**Crystals that contain tin: formation energy and Fermi velocity**

Below are r2SCAN+rVV10 results for 7 crystals that contain tin. The calculations were run in the unnamed code and give the formation energy and Fermi velocity of each crystal.

```
crystal      structure  formation energy (eV/atom)  mean Fermi velocity (×10⁵ m/s)
LiPd2Sn        Heusler                     -0.6495                             9.3
MnNi2Sn        Heusler                     -0.2810                             5.7
NiAuSn2          P-3m1                     -0.2221                             7.9
NiSnSb    half-Heusler                     -0.0653                             7.2
MnAg2Sn        Heusler                      0.0565                             9.0
GeSnTe2           P4mm                      0.0946                             5.0
CoCuAgSn          Pmmm                      0.2510                             3.9
```

Formation energy and Fermi velocity tend to move in opposite directions. Where the formation energy is higher, the Fermi velocity is usually lower. MnAg2Sn and MnNi2Sn run against this trend. MnAg2Sn has the higher formation energy (0.0565 eV/atom against -0.2810 eV/atom). Yet its Fermi velocity is higher, at 9.0 ×10⁵ m/s against 5.7 ×10⁵ m/s.